Maximum atomic spin moment and gap between filled and empty levels in point defects in crystals that contain sulfur

The maximum atomic spin moment and gap between filled and empty levels of 10 point defects in crystals that contain sulfur were calculated with PBE, using SIESTA 5.4.2, and are collected in the table. Geometries were taken from a prior relaxation with PBEsol.

| crystal | crystal structure | defect | max. spin moment of an atom (μB) | gap between filled and empty levels (eV) |
|---|---|---|---|---|
| HfSO | P2_13 | Hf vacancy, cell of 23 atoms | 0.0 | 0.0 |
| Ag3AsS3 | R3c | Si-doped, cell of 28 atoms | 0.2 | 0.0 |
| Zn3CdSO3 | Pm | Ag-doped, +1.5% biaxial strain in the (001) plane, cell of 32 atoms | 0.3 | 0.2 |
| Al2CdS4 | I-4 | In-doped, cell of 35 atoms | 0.3 | 0.0 |
| TiP2S6 | Fdd2 | P-on-S antisite (site 2 of 3), cell of 36 atoms | 0.6 | 0.5 |
| VTl3S4 | I-43m | I-doped, cell of 32 atoms | 0.9 | 0.0 |
| Zn2Hg2SeS3 | P3m1 | Se-on-Hg antisite (next to 3 S and 1 Se), cell of 32 atoms | 0.9 | 0.2 |
| Sn2SeS3 | Imm2 | Fe-doped, cell of 24 atoms | 1.8 | 0.0 |
| ZnCo2S4 | spinel | Mn-doped, cell of 28 atoms | 2.1 | 0.0 |
| MnCr2S4 | spinel | Cr-on-Mn antisite, cell of 28 atoms | 4.2 | 0.0 |

With 4.2 μB, the Cr-on-Mn antisite in MnCr2S4 shows the largest maximum atomic spin moment of the crystals listed, whereas the Hf vacancy in HfSO shows the smallest maximum atomic spin moment, 0.0 μB. Sorting the crystals by gap between filled and empty levels does not produce any clear ordering in maximum atomic spin moment.